**Crystals that contain carbon: Fermi velocity, formation energy and density of states near the Fermi level**

The table lists the Fermi velocity, formation energy and density of states near the Fermi level of 9 crystals that contain carbon, which we calculate with r2SCAN in GPAW 26.7.0. The formula alone fixes the mean atomic mass, so the calculations do not affect it.

```
crystal  structure  mean atomic mass (u)  mean Fermi velocity (×10⁵ m/s)  formation energy (eV/atom)  DOS within 0.2 eV of the Fermi level (states/eV per atom)
NbSiC2         R3m                 36.25                             3.4                      0.0243                                                      0.446
WSiC2          R3m                 58.99                             3.5                      0.2494                                                      0.390
NbVCN         P3m1                 42.47                             3.5                     -0.8438                                                      0.507
ZrVC2         R-3m                 41.55                             4.1                     -0.7154                                                      0.435
Mo2BC         R-3m                 53.68                             4.1                     -0.0573                                                      0.369
Nb2BC         R-3m                 52.16                             5.4                     -0.6745                                                      0.370
NbMoC2      P4/mmm                 53.22                             6.9                     -0.2975                                                      0.454
HfNbC2      P4/mmm                 73.85                             7.5                     -0.9197                                                      0.283
HfC2        P6/mmm                 67.50                             9.3                      0.7649                                                      0.260
```

Crystals with a higher Fermi velocity mostly have a higher mean atomic mass as well. An exception is Nb2BC, whose Fermi velocity of 5.4 ×10⁵ m/s is higher than that of WSiC2 (3.5 ×10⁵ m/s), while its mean atomic mass, 52.16 u, is lower than that of WSiC2, 58.99 u. Of all entries, HfC2 has the highest Fermi velocity, at 9.3 ×10⁵ m/s, and NbSiC2 has the lowest, at 3.4 ×10⁵ m/s.